# Band gaps across crystals that contain oxygen

Here we have 9 crystals that contain oxygen, and the table gives their band gaps as we calculate them with r2SCAN in GPAW 26.7.0. The geometry comes from another method: we relax each crystal structure with PBEsol before computing anything else. The formula alone fixes the mean atomic mass, so that column needs no calculation.

```
crystal           structure  band gap (eV)  mean atomic mass (u)
ZrO2                 rutile           4.16                    41
HfSnO4                 Cmmm           3.07                    60
PbZrO3     cubic perovskite           2.86                    69
BaSrTi2O6              I4mm           2.28                    42
Zn4Te3O                  Cm           1.47                    83
MgZn2CdO4              P3m1           0.92                    41
InCuO2                 R-3m           0.72                    53
NbAsO4                 Cmmm           0.46                    39
Ba2NbFeO6            P4/mmm           0.00                    52
```

If we plot band gap against mean atomic mass for these crystals, we get no clear pattern. If we scan the band gap column, ZrO2 comes out on top and Ba2NbFeO6 ends up at the bottom.